Calculations with optB88-vdW, carried out in SIESTA, give the minimum direct gap and mean nearest-neighbour distance of the 12 crystals that contain hafnium listed below.

```
crystal          structure  minimum direct gap (eV)  mean nearest-neighbour distance (Å)
HfO2                Pca2_1                    4.483                                 2.07
ZrHfO4               I-4m2                    4.148                                 2.08
Ba2Sc4ZrHfO12           Pm                    3.527                                 2.14
ZrHfCl8                 P2                    3.408                                 2.39
Hf3N2O3               Cmcm                    3.352                                 2.10
Hf3GeO8                 Cm                    2.843                                 1.96
Ba2HfTiO6           P4/mmm                    2.377                                 2.20
Rb2Hf2O5            P4/mmm                    1.813                                 2.23
HfS2                P6_3mc                    1.797                                 2.55
HfS2             CdI2 type                    1.770                                 2.55
HfSe2            CdI2 type                    1.409                                 2.69
HfC            zinc blende                    0.311                                 2.18
```

Where the mean nearest-neighbour distance is larger, the minimum direct gap is mostly smaller. Against this trend, Ba2Sc4ZrHfO12 has a larger mean nearest-neighbour distance than Hf3GeO8 (2.14 Å and 1.96 Å), but a minimum direct gap that is larger, 3.527 eV as opposed to 2.843 eV. The 7 crystals that contain oxygen have a mean minimum direct gap of 3.220 eV, the others one of 1.739 eV.